**Maximum atomic spin moment and defect formation energy across point defects in crystals that contain oxygen**

The table lists maximum atomic spin moment and defect formation energy for 10 point defects in crystals that contain oxygen. All values were calculated with r2SCAN in the unnamed plane-wave code.

| crystal | crystal structure | defect | max. spin moment of an atom (μB) | defect formation energy (eV) |
|---|---|---|---|---|
| Na2SO4 | Fddd | Na vacancy, cell of 41 atoms | 0.072 | 5.186 |
| Li2ZrTeO6 | R3 | Li vacancy (site 1 of 2), cell of 39 atoms | 0.118 | 5.479 |
| MgZnO2 | P-4m2 | Mg vacancy, cell of 63 atoms | 0.310 | 8.979 |
| CaSeO4 | I4_1/a | Se vacancy, cell of 23 atoms | 0.371 | 6.580 |
| Al3InO6 | R3 | Al vacancy (site 1 of 3), cell of 39 atoms | 0.494 | 12.387 |
| Y2ScAlO6 | R3 | Y vacancy (site 2 of 2), cell of 39 atoms | 0.584 | 13.406 |
| YAlO3 | Imma | Y vacancy, cell of 39 atoms | 0.633 | 13.627 |
| Na2Cu2TeO6 | C2/m | Cu vacancy, cell of 32 atoms | 0.667 | 2.524 |
| NaMgBO3 | C2/c | B vacancy, cell of 35 atoms | 0.884 | 10.563 |
| MgMnTeO6 | P312 | O vacancy, cell of 26 atoms | 2.804 | 3.104 |

Knowing the defect formation energy of a crystal here does not help to guess its maximum atomic spin moment. The maximum atomic spin moment ranges from 0.072 μB for the Na vacancy in Na2SO4 to 2.804 μB for the O vacancy in MgMnTeO6.

We treat neutral defects only. Atoms are exchanged with the pure elements.